# Crystals of space group Pm: shear modulus and maximum zone-centre phonon frequency without LO shift

Below, shear modulus and maximum zone-centre phonon frequency without LO shift for 8 crystals of space group Pm. All of it was calculated in the unnamed code at the PBEsol level.

```
crystal      shear modulus (GPa)  max. phonon at Γ, no LO shift (cm⁻¹)
Al6Sb3As2P                    34                                 392.7
SbAs3                         30                                 215.1
Al2In2BiAs3                   28                                 347.7
Zr2TiPtSi4                    47                                 437.3
HfTi2MoSi4                    98                                 462.4
Al2Ga4SbN5                    67                                 703.7
In6Sb3As2P                    23                                 291.2
AlGaSbP                       38                                 420.4
```

Crystals with a higher maximum zone-centre phonon frequency without LO shift tend to have a higher shear modulus as well, though not in every case. Compare Al2In2BiAs3 and SbAs3. The maximum zone-centre phonon frequency without LO shift of Al2In2BiAs3 is higher (347.7 cm⁻¹ against 215.1 cm⁻¹), but its shear modulus is lower (28 GPa against 30 GPa). The maximum zone-centre phonon frequency without LO shift spans from SbAs3, at 215.1 cm⁻¹, to Al2Ga4SbN5, at 703.7 cm⁻¹. For the 4 crystals that contain arsenic, the mean maximum zone-centre phonon frequency without LO shift comes to 311.7 cm⁻¹. The others average 505.9 cm⁻¹.

Calculations of this kind cannot show whether each of these crystals can be made, and some of them exist only on paper.